A table of crystals that contain cerium with their density of states near the Fermi level, net spin moment per atom and degree of spin polarisation near the Fermi level

Below are 9 crystals that contain cerium. Their density of states near the Fermi level, net spin moment per atom and degree of spin polarisation near the Fermi level come from LDA calculations carried out in GPAW. Before these calculations, the crystal structures had been relaxed with PBEsol. The mean atomic mass is not a result of the calculations. It follows from the formula.

| crystal | structure | DOS within 0.2 eV of the Fermi level (states/eV per atom) | mean atomic mass (u) | net moment per atom (μB) | degree of spin polarisation (%) |
|---|---|---|---|---|---|
| CePt | Cmcm | 3.22 | 167.60 | 0.20 | 47.6 |
| CeCdPd | P-62m | 2.62 | 119.65 | 0.20 | 57.4 |
| CeAl2Ni | Cmcm | 2.04 | 63.19 | 0.12 | 59.4 |
| CeTl3F6 | Fm-3m | 1.14 | 86.72 | 0.07 | 79.5 |
| Rb3CeF6 | Fm-3m | 1.14 | 51.05 | 0.09 | 96.2 |
| Ce2CuO4 | I4/mmm | 1.71 | 58.25 | 0.15 | 69.0 |
| CeAu2Si2 | I4/mmm | 1.88 | 118.05 | 0.13 | 74.5 |
| CeCoRu | Imma | 1.51 | 100.04 | 0.15 | 26.9 |
| CeFeRu | Imma | 1.38 | 99.01 | 0.50 | 30.3 |

Crystals with a larger net spin moment per atom mostly have a lower degree of spin polarisation near the Fermi level. CePt and CeCoRu go against this tendency: CePt has the larger net spin moment per atom (0.20 μB against 0.15 μB), yet its degree of spin polarisation near the Fermi level, 47.6 %, is higher than that of CeCoRu, 26.9 %.